## Results for point defects in crystals that contain gallium: change in volume per atom and distance to the site's neighbours

For 15 point defects in crystals that contain gallium, the change in volume per atom and distance to the site's neighbours were calculated with r2SCAN+D3(BJ) using the unnamed plane-wave code. The results are collected in the following table.

```
crystal,crystal structure,defect,change in volume (%),mean distance to neighbours (Å)
ScAlGa2In2N6,Cm,"Se-doped, cell of 36 atoms",3.884,2.5375
AlGa2InO6,R3,"Sn-doped, cell of 40 atoms",2.873,2.1273
ZnGa2O4,spinel,"As-doped, cell of 28 atoms",2.466,2.1226
GaCuTe2,I-42d,25% Ge,1.777,2.7504
AlGaPN,R3m,"Se-doped, cell of 28 atoms",1.769,2.4037
Al4Ga2P3N3,P3m1,"Sn-doped, cell of 48 atoms",1.325,2.4178
Ga2SbAs,Pmm2,8.33% Sn,0.928,2.5952
YGaO3,P6_3cm,"Zn-doped, cell of 30 atoms",0.504,2.0250
Ga2SnI6,R3,"Pb-doped, cell of 36 atoms",0.398,3.2673
GaB5As6,Cm,"Se-doped, cell of 36 atoms",0.365,2.1355
GaS,P6_3/mmc,"Cd-doped, cell of 32 atoms",0.324,2.4998
GaSb,zinc blende,3.7% Ag,0.116,2.6628
NbGaO4,P2/c,"Ta-doped, cell of 48 atoms",-0.077,1.9930
AlGa5In2Se8,P3m1,"Si-doped, cell of 64 atoms",-0.255,2.3944
Ga2Tl2Se3S,P3m1,8.33% P,-1.238,2.3439
```

For the crystals listed, the change in volume per atom gives no reliable indication of the distance to the site's neighbours. The mean change in volume per atom is 2.326 % for the 3 crystals that contain nitrogen and 0.682 % for all other crystals in the table. No crystal in the table exceeds the change in volume per atom of Se-doped ScAlGa2In2N6, which is 3.884 %, and none falls below that of Ga2Tl2Se3S with 8.33% P, which is -1.238 %.